### Distance to the site's neighbours and change in volume per atom of selenium-doped crystals that contain antimony

Below are calculated values of the distance to the site's neighbours and change in volume per atom for 14 selenium-doped crystals that contain antimony, obtained with PBEsol in GPAW 26.7.0.

```
crystal      crystal structure                      defect  mean distance to neighbours (Å)  change in volume (%)
Al4SbAs2P                 Pmm2  Se-doped, cell of 32 atoms                           2.5573                  0.54
Al4SbAs3                 P-43m  Se-doped, cell of 32 atoms                           2.5604                 -1.74
Ga3SbAs2                  P3m1  Se-doped, cell of 36 atoms                           2.5650                 -0.26
Al2SbAs                  P-4m2  Se-doped, cell of 32 atoms                           2.5880                  0.16
Ga4Sb3As                 I-42m  Se-doped, cell of 32 atoms                           2.5887                  1.30
Al3SbAsP                  P3m1  Se-doped, cell of 24 atoms                           2.5952                  1.15
GaAlSb2                  P-4m2  Se-doped, cell of 32 atoms                           2.6057                 -0.24
Al4GaSb5                   R3m  Se-doped, cell of 40 atoms                           2.6091                 -0.50
GaSb               zinc blende  Se-doped, cell of 32 atoms                           2.6100                  0.07
Ga2SbAs                    R3m  Se-doped, cell of 28 atoms                           2.6136                  1.33
Cs3Sb2Cl9                 P321  Se-doped, cell of 28 atoms                           2.6469                 -0.37
Ga5InSb4As2               P3m1  Se-doped, cell of 36 atoms                           2.6522                  0.97
In4SbAs3                 P-43m  Se-doped, cell of 32 atoms                           2.7350                 -0.15
Na2Mg2SbAs                Pmma  Se-doped, cell of 24 atoms                           3.0932                 -0.88
```

Across this set, knowing the distance to the site's neighbours of a crystal says little about its change in volume per atom. Se-doped Al3SbAsP and Se-doped Al4GaSb5 differ little in distance to the site's neighbours, at 2.5952 Å and 2.6091 Å, but clearly in change in volume per atom, at 1.15 % and -0.50 %. Se-doped Ga2SbAs stands out with the largest change in volume per atom, 1.33 %, whereas the smallest value, -1.74 %, is found for Se-doped Al4SbAs3.